Crystals of space group P2_1/c that contain bismuth: density and lattice parameter a

In this section we compare 8 crystals of space group P2_1/c that contain bismuth. With r2SCAN in VASP 6.6.1, we calculate their density and lattice parameter a, which the table lists. The column for mean atomic mass needs no calculation, since the formula alone determines it.

```
crystal,density (g/cm³),a (Å),mean atomic mass (u)
IrBi2,13.45,6.945,203
PdBi,12.19,5.648,158
RhBi2,11.60,6.955,174
Ba2TaBiO6,8.02,8.779,76
Ba2Bi2O5,7.57,7.415,86
BiSbO4,7.42,5.757,66
Sr2TaBiO6,7.36,8.808,66
Ca2TaBiO6,6.73,8.798,57
```

Crystals with a higher density tend to have a smaller lattice parameter a. RhBi2 does not follow this trend. Its density is higher than that of BiSbO4 (11.60 g/cm³ against 7.42 g/cm³), but its lattice parameter a is larger (6.955 Å against 5.757 Å). BiSbO4 and Sr2TaBiO6 have nearly the same density (7.42 g/cm³ and 7.36 g/cm³), but their lattice parameters a differ clearly (5.757 Å and 8.808 Å).